## Ionisation energy and mean nearest-neighbour distance of films that contain oxygen

The table lists the ionisation energy and mean nearest-neighbour distance of 11 films that contain oxygen. All values were calculated with PBEsol in Quantum ESPRESSO 7.5.

```
crystal        crystal structure    film  ionisation energy (eV)  mean nearest-neighbour distance (Å)
GeSnO4(100)                 Cmmm   9.7 Å                     7.8                               1.9099
ZrTiO4(100)                 C2/m  18.2 Å                     7.4                               1.9082
GeO2(101)                 rutile   9.7 Å                     7.3                               1.8137
TiO2(001)                   C2/m  18.8 Å                     7.0                               1.8505
LaGaO3(11-20)               R-3c  11.1 Å                     6.3                               2.0257
ZrHfO4(010)               P2_1/m   3.6 Å                     6.1                               1.9813
Ta2O5(010)                  Cmmm  19.5 Å                     5.6                               1.9319
La2SO2(10-11)              P-3m1   6.2 Å                     4.9                               2.4455
Sc2SnO5(001)                Cmcm   5.2 Å                     4.8                               1.9459
YCrO3(100)                  Pnma   5.5 Å                     3.8                               1.9476
Sr2PdO3(010)                Immm   7.9 Å                     3.4                               2.1520
```

A larger mean nearest-neighbour distance tended to go with a lower ionisation energy in this table. LaGaO3(11-20) and Sc2SnO5(001) did not fit this. The mean nearest-neighbour distance of LaGaO3(11-20) was larger (2.0257 Å against 1.9459 Å), but its ionisation energy, 6.3 eV, was higher than the 4.8 eV of Sc2SnO5(001). GeSnO4(100) compared with GeO2(101) is an exception too. Although the mean nearest-neighbour distance of GeSnO4(100) is larger (1.9099 Å against 1.8137 Å), its ionisation energy is higher: 7.8 eV against 7.3 eV. La2SO2(10-11) came out with the largest mean nearest-neighbour distance (2.4455 Å), while GeO2(101) had the smallest (1.8137 Å).